Below are the effective electron mass and minimum direct gap of 7 crystals of space group Cm. They were calculated with LDA. The program was SIESTA. The crystal structures had been relaxed beforehand with a different method, r2SCAN. The column for mean atomic mass needs no calculation. It is taken from the chemical formula.

| crystal | mean atomic mass (u) | electron mass (mₑ) | minimum direct gap (eV) |
|---|---|---|---|
| Al3In2BN6 | 33.79 | 0.27 | 1.7 |
| Al3InSe6 | 66.96 | 0.11 | 0.6 |
| Al3InO6 | 29.18 | 0.35 | 3.4 |
| Al3InS6 | 38.81 | 0.56 | 1.1 |
| Y2GaIn3N6 | 56.34 | 0.24 | 1.2 |
| Y2AlIn3N6 | 52.77 | 0.09 | 0.5 |
| Al2B3P2N3 | 19.04 | 0.43 | 1.5 |

Al3InO6 has the largest minimum direct gap in the table, at 3.4 eV. Y2AlIn3N6 has the smallest, at 0.5 eV. Crystals with a higher mean atomic mass mostly have a smaller minimum direct gap. Al3In2BN6 and Al2B3P2N3 go against this tendency. The mean atomic mass of Al3In2BN6 is higher, at 33.79 u against 19.04 u. Yet its minimum direct gap is larger, at 1.7 eV against 1.5 eV. Going down the group in Al3InO6 3.4 eV, Al3InS6 1.1 eV, Al3InSe6 0.6 eV, the minimum direct gap decreases step by step.